## Calculated band gaps for crystals that contain tin

We calculated the band gaps of 9 crystals that contain tin with PBEsol, using Quantum ESPRESSO 7.5. The results are collected in the table. We did not relax the structures again. They had been relaxed earlier with PBE. Unlike the other columns, the mean atomic mass followed directly from the formula.

| crystal | mean atomic mass (u) | band gap (eV) |
|---|---|---|
| MgSnB2O6 (R-3) | 26.06 | 3.518 |
| TiSnO4 (Cmmm) | 38.43 | 1.572 |
| Zr2NiPtSn2 (R3m) | 112.27 | 0.665 |
| GeSnO4 (Cmmm) | 42.56 | 0.581 |
| BaSn2PbO6 (Amm2) | 67.79 | 0.550 |
| Ge5Sn (Imm2) | 80.31 | 0.000 |
| Sn2SN (P4/mmm) | 70.87 | 0.000 |
| Ge3SnTe4 (Cmmm) | 105.88 | 0.000 |
| VRe2Sn (Ama2) | 135.52 | 0.000 |

Taking only the 4 crystals that contain oxygen gave a mean band gap of 1.555 eV. The other crystals averaged 0.133 eV. In most cases, the crystals with the higher mean atomic mass showed the smaller band gap. The trend did not hold for Zr2NiPtSn2 and Sn2SN: Zr2NiPtSn2 had the higher mean atomic mass (112.27 u, against 70.87 u for Sn2SN), but its band gap, 0.665 eV, was larger than that of Sn2SN, 0.000 eV.

It was not shown by these calculations that all the crystals can be made. Some of them are only on paper.